# Calculated shear modulus, static permittivity and electronic permittivity across crystals that contain iodine

Using PBEsol in Quantum ESPRESSO, we calculated the shear modulus, static permittivity and electronic permittivity of 14 crystals that contain iodine, and the results are listed below.

```
crystal            shear modulus (GPa)  static relative permittivity  electronic relative permittivity
Na3LiI4 (P-43m)                      2                             4                              2.80
CsI (rock salt)                      4                             6                              2.88
LiI (zinc blende)                    5                             5                              3.29
CsRb2I3 (P-3m1)                      8                             8                              3.42
CsI (CsCl type)                      8                             8                              3.50
Cs3RbI4 (Im-3m)                      8                             8                              3.47
KNa3I4 (Pm-3m)                       8                             8                              3.33
Cs4I3Br (Im-3m)                      8                            10                              3.42
Cs4IBr3 (Im-3m)                      9                             9                              3.26
Na4IBr3 (Pm-3m)                     11                             8                              3.07
PbIF (P4/nmm)                       12                            37                              6.04
NaLi3I4 (Pm-3m)                     13                            18                              4.05
MgAlSe2I (P2/m)                     17                            16                              6.68
LiIO3 (P6_3)                        27                             9                              4.06
```

At the top end of the shear modulus range sits LiIO3 with 27 GPa, and at the bottom end sits Na3LiI4 with 2 GPa. In most cases, the crystals with a higher static permittivity also show a higher shear modulus. Exceptions exist. For Cs4I3Br, the static permittivity is 10 and the shear modulus 8 GPa, for Na4IBr3 they are 8 and 11 GPa, so the static permittivity of Cs4I3Br is higher while its shear modulus is lower.